### Crystals of three elements: bulk modulus and shear modulus

Here are bulk modulus and shear modulus for 10 crystals of three elements. None of these are measured. They were calculated with MACE-MPA-0 in MACE.

| crystal | structure | bulk modulus (GPa) | shear modulus (GPa) |
|---|---|---|---|
| MnFeB2 | P2_1/m | 226.1 | 178.7 |
| InAlN2 | P4/mmm | 217.4 | 124.9 |
| MgZn3O4 | P4/mmm | 173.6 | 75.0 |
| Mg2BeO3 | Imm2 | 135.9 | 64.8 |
| Ti5Ni3Si8 | Pm | 137.7 | 60.0 |
| Al2SbAs | Cm | 61.6 | 28.4 |
| Mn4Bi3As | P-6m2 | 59.9 | 26.8 |
| Sn4Se7S | R3m | 34.1 | 19.5 |
| MgCu4S5 | R3m | 66.6 | 17.2 |
| La2Br3Cl3 | P-3 | 28.0 | 15.2 |

MnFeB2 has the highest bulk modulus, at 226.1 GPa. La2Br3Cl3 has the lowest, at 28.0 GPa. There is a tendency here. A higher bulk modulus mostly means a higher shear modulus. The tendency does not hold for MgCu4S5 and Mn4Bi3As. The bulk modulus is 66.6 GPa for MgCu4S5 and 59.9 GPa for Mn4Bi3As. The shear modulus is 17.2 GPa for MgCu4S5 and 26.8 GPa for Mn4Bi3As, so lower for MgCu4S5.